We ran PBE calculations in SIESTA on 6 films with (111) faces, and the table shows the resulting work function and density of states near the Fermi level. Structure relaxation was done separately with PBEsol before the calculations shown here.

| crystal | crystal structure | film | work function (eV) | DOS within 0.2 eV of the Fermi level (states/eV per atom) |
|---|---|---|---|---|
| MnNi3(111) | Cu3Au type | 8.1 Å | 4.67 | 1.1 |
| Rb2WCl6(111) | Fm-3m | 5.7 Å | 3.72 | 1.3 |
| Ti2Ni(111) | antifluorite | 10.0 Å | 2.25 | 1.7 |
| Au(111) | fcc | 14.1 Å | 5.05 | 0.3 |
| W(111) | bcc | 3.6 Å | 3.59 | 1.7 |
| CoSi2(111) | fluorite | 6.1 Å | 5.02 | 0.6 |

Au(111) shows the largest work function in this set, 5.05 eV, and Ti2Ni(111) the smallest, 2.25 eV. On the whole, the density of states near the Fermi level runs against the work function: where the work function is larger, the density of states near the Fermi level tends to be lower.